Results for crystals that contain nitrogen: band gaps

The values in this table come from r2SCANh calculations in VASP 6.6.1 and cover the band gaps of 10 crystals that contain nitrogen. A relaxation with r2SCAN precedes these calculations and supplies the crystal structures. The formula alone fixes the mean atomic mass, so this column is not a calculated result.

| crystal | mean atomic mass (u) | band gap (eV) |
|---|---|---|
| Si3N4 (P6_3/m) | 20.04 | 5.8 |
| Sc2Al3InN6 (P-3m1) | 30.81 | 2.3 |
| Y3Sc2InN6 (P-3m1) | 46.29 | 1.5 |
| YZnSiN3 (Cc) | 37.40 | 3.3 |
| TaNbN2 (Pc) | 75.47 | 1.0 |
| CuCNO (Cm) | 26.39 | 3.4 |
| YZn2InSi2N6 (P1) | 39.56 | 3.0 |
| GaBN2 (P3m1) | 27.14 | 4.6 |
| AlBN2 (P3m1) | 16.45 | 5.6 |
| Ga4AsN3 (P-43m) | 49.48 | 0.0 |

Crystals with a higher mean atomic mass mostly have a smaller band gap. Counter to this tendency, the band gap of Si3N4 (5.8 eV) is larger than that of AlBN2 (5.6 eV), even though the mean atomic mass of Si3N4 is higher (20.04 u vs 16.45 u). Si3N4 has the largest band gap in the table, at 5.8 eV, and Ga4AsN3 the smallest, at 0.0 eV.

Some of the crystals here exist only on paper, and calculations like these do not tell which of them can be made.